## Computed mean nearest-neighbour distance and surface energy of films with (11-20) faces

The table lists mean nearest-neighbour distance and surface energy for 11 films with (11-20) faces. All values were calculated with MACE-MPA-0 in MACE 0.3.16.

| crystal | crystal structure | film | mean nearest-neighbour distance (Å) | surface energy (J/m²) |
|---|---|---|---|---|
| SiC2(11-20) | P3m1 | 4.4 Å | 1.6307 | 1.389 |
| TiAlBi2O6(11-20) | R-3 | 8.3 Å | 1.9627 | 0.528 |
| TiSiGeC(11-20) | P3m1 | 5.4 Å | 1.9935 | 1.326 |
| ZrVC2(11-20) | R-3m | 7.8 Å | 2.0842 | 2.544 |
| La2LuYO6(11-20) | P3m1 | 5.7 Å | 2.1968 | 1.107 |
| Ga4InP5(11-20) | R3m | 3.9 Å | 2.3347 | 0.591 |
| AlCo(11-20) | WC type | 5.4 Å | 2.3490 | 1.849 |
| Zn5TeSe2S2(11-20) | R3m | 8.1 Å | 2.3797 | 0.241 |
| TiAl(11-20) | WC type | 5.7 Å | 2.7281 | 1.536 |
| Ti(11-20) | hcp | 8.7 Å | 2.7667 | 1.876 |
| Pb3Se2S(11-20) | P-3m1 | 8.7 Å | 2.8222 | 0.213 |

Between the mean nearest-neighbour distance and the surface energy, this table shows no clear connection. Pb3Se2S(11-20) has the largest mean nearest-neighbour distance in the table, at 2.8222 Å. SiC2(11-20) has the smallest, at 1.6307 Å.